# Calculated band gaps for crystals of four elements

Using VASP with mBJ, we computed the band gaps of 8 crystals of four elements. The table summarizes the results. Before these calculations, the crystal structures were relaxed with PBEsol. Mean atomic masses come from the chemical formulas, not from the calculations.

| crystal | structure | mean atomic mass (u) | band gap (eV) |
|---|---|---|---|
| LuCuPI | P3m1 | 99 | 2.1 |
| SnPbBi2O6 | R32 | 84 | 1.7 |
| Al2GaIn2As5 | Imm2 | 73 | 1.4 |
| ScAl2In3N6 | P3m1 | 44 | 1.8 |
| NaTi2BiO6 | P4mm | 42 | 3.2 |
| ScZn3InO6 | R3m | 41 | 3.0 |
| SiGe4SnN8 | Pm | 39 | 3.2 |
| Mg2HfSiO6 | R3 | 35 | 6.9 |

Of all entries, Mg2HfSiO6 has the largest band gap, at 6.9 eV, and Al2GaIn2As5 the smallest, at 1.4 eV. On the whole, entries whose band gap is larger show a lower mean atomic mass. Despite a band gap of 2.1 eV, larger than the 1.4 eV of Al2GaIn2As5, LuCuPI has a mean atomic mass of 99 u, which is higher than the 73 u of Al2GaIn2As5. Not all of these crystals are necessarily possible to make, since some exist only on paper, and calculations of this kind cannot decide this.